Crystals that contain silicon: Grüneisen parameter, linear thermal expansion coefficient at 300 K, heat capacity at 300 K and Debye temperature

This entry collects the Grüneisen parameter, linear thermal expansion coefficient at 300 K, heat capacity at 300 K and Debye temperature of 11 crystals that contain silicon. All values come from r2SCAN calculations run in VASP.

```
crystal   structure  Grüneisen parameter at 300 K  linear thermal expansion at 300 K (×10⁻⁶/K)  isobaric heat capacity at 300 K (J/(K·mol of atoms))  elastic Debye temperature (K)
BaSi2        P4_332                           1.3                                           11                                                  23.2                            340
CaSi2        P4_332                           1.3                                           11                                                  22.4                            390
SiO2         P3_221                           0.6                                           11                                                  14.8                            573
MnSi      CsCl type                           2.3                                           10                                                  22.6                            673
Co3PtSi4         R3                           2.3                                           10                                                  22.5                            471
Co3IrSi4         R3                           2.0                                            9                                                  21.8                            521
ZrPdSi         Pnma                           1.9                                            8                                                  22.9                            467
CoSi          P2_13                           1.8                                            8                                                  21.3                            666
ZrNiSi         Pnma                           1.7                                            8                                                  22.7                            540
NbPtSi         Pnma                           2.2                                            8                                                  23.2                            381
SiGe3C4       P-43m                           0.8                                            3                                                  15.6                            820
```

No crystal here exceeds SiGe3C4 in Debye temperature, and none falls below BaSi2, whose value of 340 K compares with 820 K for SiGe3C4. Crystals with a higher heat capacity at 300 K tend to have a lower Debye temperature, though the trend is not strict.

Not every pair follows it, however. For MnSi the heat capacity at 300 K is 22.6 J/(K·mol of atoms) and for Co3IrSi4 it is 21.8 J/(K·mol of atoms), so MnSi has the higher heat capacity at 300 K, but its Debye temperature of 673 K is higher than the 521 K found for Co3IrSi4. ZrNiSi is also an exception when set beside CaSi2, because its heat capacity at 300 K of 22.7 J/(K·mol of atoms) is higher than the 22.4 J/(K·mol of atoms) of CaSi2 while its Debye temperature of 540 K is higher than the 390 K of CaSi2. A near match in heat capacity at 300 K (22.4 J/(K·mol of atoms) for CaSi2, 22.6 J/(K·mol of atoms) for MnSi) does not carry over to the Debye temperature, which is 390 K for CaSi2 and 673 K for MnSi.